Calculations with PBE+D3(BJ) in VASP supplied the maximum zone-centre phonon frequency without LO shift and band gap for the 7 crystals that contain lithium listed here. No calculation was needed for the mean atomic mass, which is fixed by the composition of each crystal.

```
crystal          mean atomic mass (u)  max. phonon at Γ, no LO shift (cm⁻¹)  band gap (eV)
LiH2N (Pccn)                      5.7                                3357.6            3.3
LiScBr4 (Cmmm)                   61.9                                 302.6            2.1
LiAlBr4 (P-4m2)                  58.9                                 317.6            0.7
LiZn2 (P6/mmm)                   45.9                                 320.3            0.0
Li2AuBi (F-43m)                 105.0                                 292.8            0.0
LiTlSO (P4/nmm)                  64.8                                 501.2            0.0
LiAsBr4 (R-3m)                   66.9                                 244.2            0.0
```

Crystals with a higher maximum zone-centre phonon frequency without LO shift tend, on the whole, to have a lower mean atomic mass. The trend fails for LiTlSO against LiAlBr4: LiTlSO leads in maximum zone-centre phonon frequency without LO shift (501.2 cm⁻¹ against 317.6 cm⁻¹), but its mean atomic mass is higher (64.8 u against 58.9 u). Among these crystals, LiH2N has the highest maximum zone-centre phonon frequency without LO shift, at 3357.6 cm⁻¹, and LiAsBr4 the lowest, at 244.2 cm⁻¹.